### Crystals of space group Cm and their calculated minimum direct gap, formation energy and mean nearest-neighbour distance

Each of the 8 crystals of space group Cm in the table was calculated with r2SCAN using VASP 6.6.1, and the columns give their minimum direct gap, formation energy and mean nearest-neighbour distance.

| crystal | minimum direct gap (eV) | formation energy (eV/atom) | mean nearest-neighbour distance (Å) |
|---|---|---|---|
| Ta2Nb4S15 | 0.7 | −0.8578 | 2.388 |
| Sn2Sb2Te3S2 | 0.4 | −0.1809 | 2.754 |
| Hf2Sn2SeS7 | 0.6 | −1.0778 | 2.553 |
| Ga3AsP2 | 1.5 | −0.4835 | 2.374 |
| Ga3InSbAs3 | 0.3 | −0.3645 | 2.499 |
| Al3AsP2 | 2.4 | −0.6991 | 2.383 |
| Ga4SbAs3 | 0.4 | −0.3642 | 2.478 |
| Ga6SbAs3P2 | 0.6 | −0.3944 | 2.419 |

If the crystals are compared in pairs, the one with the larger minimum direct gap mostly has the lower formation energy. An exception is found in Ga3AsP2 and Hf2Sn2SeS7, where the crystal with the larger minimum direct gap, Ga3AsP2 (1.5 eV against 0.6 eV), has the higher formation energy, −0.4835 eV/atom against −1.0778 eV/atom. Of the crystals listed, Sn2Sb2Te3S2 has the highest formation energy, −0.1809 eV/atom, and Hf2Sn2SeS7 the lowest, −1.0778 eV/atom.